Listed below are 7 films with (10-10) faces that contain bismuth together with their ionisation energy and electron affinity. These quantities were computed at the PBEsol level, and VASP 6.6.1 was used for all calculations.

```
crystal              crystal structure                     film  ionisation energy (eV)  electron affinity (eV)
In3BiSb2(10-10)                      –  12 Å, Bi at the surface                    4.13                   3.742
Li7La3Ag2Bi6(10-10)                  –  12 Å, Ag at the surface                    4.50                   4.470
Sc4Ga3Bi2N9(10-10)                   –   8 Å, Bi at the surface                    4.20                   4.081
Li3LaBi2(10-10)                      –  12 Å, Li at the surface                    3.73                   3.716
BaNaBi(10-10)                    P-62m                    7.4 Å                    2.88                   2.606
Li7La3Cu2Bi6(10-10)                  –  12 Å, Cu at the surface                    4.41                   4.366
Na2LiBi(10-10)                       –   9 Å, Li at the surface                    3.42                   3.386
```

The lowest ionisation energy is obtained for BaNaBi(10-10), with 2.88 eV, and the highest for Li7La3Ag2Bi6(10-10), with 4.50 eV. The order of the crystals by electron affinity coincides in every case with their order by ionisation energy. The 3 crystals that contain lanthanum have a mean ionisation energy of 4.21 eV, compared with 3.66 eV for the others.